This table holds 10 crystals of space group P-4m2. For each one it gives the minimum optical phonon frequency, volume per atom and maximum zone-centre phonon frequency without LO shift, as calculated with PET-OMAD-S in UPET 0.3.1.

| crystal | min. optical phonon at Γ (cm⁻¹) | volume per atom (Å³) | max. phonon at Γ, no LO shift (cm⁻¹) |
|---|---|---|---|
| Al3GaSb4 | 54 | 28.99 | 336.55 |
| LiIn3As2Se2 | 40 | 27.05 | 343.68 |
| BaNaInP2 | -58 | 34.14 | 274.93 |
| Hg2TeS | 14 | 29.79 | 208.21 |
| Sb2AsP | -54 | 28.42 | 201.98 |
| In2PN | 90 | 20.03 | 443.80 |
| Al3BAs4 | 72 | 20.43 | 570.48 |
| Ga2SbP | 73 | 24.01 | 319.64 |
| Ga3InTl2P6 | 35 | 23.15 | 341.39 |
| Ga3AlN4 | 144 | 11.16 | 744.15 |

- Of all crystals here, BaNaInP2 has the largest volume per atom. Its value is 34.14 Å³. The smallest volume per atom belongs to Ga3AlN4, with 11.16 Å³.
- Crystals with a higher maximum zone-centre phonon frequency without LO shift mostly have a smaller volume per atom. There are exceptions.
- Sb2AsP and BaNaInP2 are a counterexample. With 274.93 cm⁻¹ against 201.98 cm⁻¹, BaNaInP2 has the higher maximum zone-centre phonon frequency without LO shift. But its volume per atom is larger: 34.14 Å³, against 28.42 Å³ for Sb2AsP.

Read negative entries as imaginary frequencies. Where one appears, the structure is not stable in this form.